**Crystals of space group R3m that contain sulfur: elastic constant C12 and maximum zone-centre phonon frequency without LO shift**

We calculated the elastic constant C12 and maximum zone-centre phonon frequency without LO shift of 13 crystals of space group R3m that contain sulfur. The method was PBE, and the program was the unnamed code. The mean atomic mass comes from the formula alone, not from the calculations.

| crystal | mean atomic mass (u) | C12 (GPa) | max. phonon at Γ, no LO shift (cm⁻¹) |
|---|---|---|---|
| Sn4SeS7 | 64.85 | 20 | 300.1 |
| Hf4SeS7 | 84.78 | 22 | 319.5 |
| Pb4TeSeS2 | 137.44 | 25 | 210.7 |
| Ge4SeS7 | 49.49 | 28 | 338.5 |
| SnPbTeS | 121.39 | 28 | 160.3 |
| NaZrS2 | 44.58 | 37 | 328.7 |
| Cd3Hg2Se2S3 | 99.25 | 38 | 267.6 |
| Be3HgTe2S2 | 68.37 | 39 | 587.3 |
| ZnBe3Te2S2 | 51.47 | 39 | 587.6 |
| RbLuSO | 77.12 | 40 | 363.3 |
| MgZn2Cd2S5 | 54.02 | 45 | 371.1 |
| MgZn4S5 | 44.61 | 50 | 381.3 |
| AlCuSeS | 50.39 | 56 | 504.7 |

The elastic constant C12 ranges from 20 GPa for Sn4SeS7 to 56 GPa for AlCuSeS. Crystals with a higher elastic constant C12 mostly have a higher maximum zone-centre phonon frequency without LO shift as well. There are exceptions. Sn4SeS7 and SnPbTeS are a counterexample. With 28 GPa against 20 GPa, SnPbTeS has the higher elastic constant C12. But its maximum zone-centre phonon frequency without LO shift is lower: 160.3 cm⁻¹, against 300.1 cm⁻¹ for Sn4SeS7. Compare MgZn4S5 with ZnBe3Te2S2 as well. Their elastic constants C12 are 50 GPa and 39 GPa, so the elastic constant C12 of MgZn4S5 is higher. Their maximum zone-centre phonon frequencies without LO shift are 381.3 cm⁻¹ and 587.6 cm⁻¹. The maximum zone-centre phonon frequency without LO shift of MgZn4S5 is thus lower, which again goes against the trend. Split the table in two. The 3 crystals that contain zinc have a mean elastic constant C12 of 45 GPa. The remaining ones average 33 GPa.

Some of these crystals exist only on paper. Calculations like these do not show which ones can be made.